### Crystals that contain tantalum: longitudinal speed of sound, bulk modulus and minimum optical phonon frequency

Below are 10 crystals that contain tantalum. For each, longitudinal speed of sound, bulk modulus and minimum optical phonon frequency were calculated with PET-MAD-S 1.6, using UPET.

\begin{tabular}{lrrrr}
\hline
crystal & structure & longitudinal speed of sound (km/s) & bulk modulus (GPa) & min. optical phonon at Γ (cm⁻¹) \\
\hline
Zr2Ta3C5 & I4/mmm & 6.3 & 235.53 & 77 \\
Ta7Nb & Im-3m & 3.3 & 131.52 & 82 \\
TaNb2C3 & P-6m2 & 6.8 & 243.37 & 88 \\
TaNb3AsP3 & Cm & 6.1 & 166.06 & 133 \\
TaW3 & P2/m & 4.3 & 211.30 & 133 \\
TaVCN & Cm & 7.0 & 271.34 & 214 \\
HfTa2C3 & Immm & 5.6 & 245.99 & 98 \\
Ta3W4 & R3 & 4.1 & 192.94 & 106 \\
ZrTa4W3C8 & R3m & 5.8 & 275.70 & 51 \\
TaNb2W & Heusler & 4.0 & 149.15 & 108 \\
\hline
\end{tabular}

Sorted by bulk modulus, the crystals show a mostly rising longitudinal speed of sound. A crystal with a higher bulk modulus usually has a higher longitudinal speed of sound. ZrTa4W3C8 does not follow this. Its bulk modulus is higher than that of TaNb2C3, 275.70 GPa against 243.37 GPa. Yet its longitudinal speed of sound is lower: 5.8 km/s against 6.8 km/s. For the 5 crystals that contain carbon, the longitudinal speed of sound averages 6.3 km/s. For the remaining crystals it averages 4.4 km/s.